**Volume per atom and formation energy across crystals of space group R-3m**

The 10 crystals of space group R-3m in the table below are compared by their volume per atom and formation energy. Every entry is a calculated value, obtained with PW91 as implemented in SIESTA.

| crystal | volume per atom (Å³) | formation energy (eV/atom) |
|---|---|---|
| Mg6ZnSe7 | 20.9 | -1.22 |
| Cu3Au3Sn2 | 17.5 | 0.06 |
| HfTaV4 | 15.8 | -0.03 |
| IrRu | 14.2 | -0.01 |
| AuPO2 | 13.6 | -0.36 |
| La4HfTi3O14 | 13.5 | -3.46 |
| ZrHfC2 | 12.9 | -1.03 |
| YAlN2 | 11.7 | -1.51 |
| ZrNbN2 | 11.5 | -1.64 |
| TiNbN2 | 10.3 | -1.64 |

Crystals with a larger volume per atom tend, on the whole, to have a higher formation energy as well. One departure from the rule concerns Mg6ZnSe7 and IrRu. Although Mg6ZnSe7 has the larger volume per atom (20.9 Å³, compared with 14.2 Å³), its formation energy of -1.22 eV/atom is lower than the -0.01 eV/atom of IrRu. A mean volume per atom of 11.2 Å³ is found for the 3 entries that contain nitrogen, compared with 15.5 Å³ for the rest. The calculations with PW91 generally produce slightly too large a volume, and the densities come out correspondingly low.